For 16 crystals that contain oxygen, the minimum direct gaps given here were calculated with HSE06@PBE, using GPAW 26.7.0. Structural relaxation had been done earlier, with r2SCAN. The mean atomic mass is taken from the formula of each crystal, not from the calculations.

| crystal | structure | minimum direct gap (eV) | mean atomic mass (u) |
|---|---|---|---|
| ZrHf3O8 | Amm2 | 6.5 | 62.9 |
| Sb2O3 | Fdd2 | 4.1 | 58.3 |
| La2LuAlO6 | R3 | 6.7 | 57.6 |
| NaBiO3 | C2/m | 2.6 | 56.0 |
| ZrHfO4 | I4_1/a | 6.3 | 55.6 |
| KZr2BiO6 | P4/mmm | 4.1 | 52.7 |
| Hf2SiGeO8 | Cmm2 | 4.7 | 48.8 |
| Ca2TaInO6 | I4/m | 5.9 | 47.2 |
| Rb3TaO8 | I-42m | 5.6 | 47.1 |
| GeSn3O8 | Pmmm | 2.6 | 46.4 |
| HgGeH2O4 | Pmc2_1 | 1.9 | 42.4 |
| ZrO2 | Pbca | 5.8 | 41.1 |
| ZrO2 | P4_2/nmc | 6.2 | 41.1 |
| ZrSiGe2O6 | Amm2 | 4.3 | 36.1 |
| SnCO4 | P321 | 2.7 | 32.5 |
| Na2SO4 | Fddd | 7.2 | 20.3 |

In this table, the minimum direct gap and the mean atomic mass show no clear relation to each other. Of all entries, HgGeH2O4 has the smallest minimum direct gap at 1.9 eV, and Na2SO4 the largest at 7.2 eV.